Computed band gaps of crystals of space group P4/mmm that contain oxygen

For 6 crystals of space group P4/mmm that contain oxygen, the table gives the band gaps that Quantum ESPRESSO 7.5 yields at the WC level. Before these calculations, we relax the crystal structures with PBEsol. Unlike the other columns, the mean atomic mass depends only on the formula.

| crystal | mean atomic mass (u) | band gap (eV) |
|---|---|---|
| LiInO | 45.9 | 0.0 |
| SrMoSO2 | 49.5 | 0.0 |
| NaVSO2 | 27.6 | 0.0 |
| NaNbSO2 | 36.0 | 0.9 |
| NaTaSO2 | 53.6 | 1.3 |
| Sr2ZrHfO6 | 54.1 | 3.4 |

Crystals with a larger band gap mostly have a higher mean atomic mass as well. An exception is NaNbSO2, whose band gap of 0.9 eV is larger than that of SrMoSO2 (0.0 eV), while its mean atomic mass, 36.0 u, is lower than that of SrMoSO2, 49.5 u. The band gap grows at every step of the series NaVSO2 0.0 eV, NaNbSO2 0.9 eV, NaTaSO2 1.3 eV.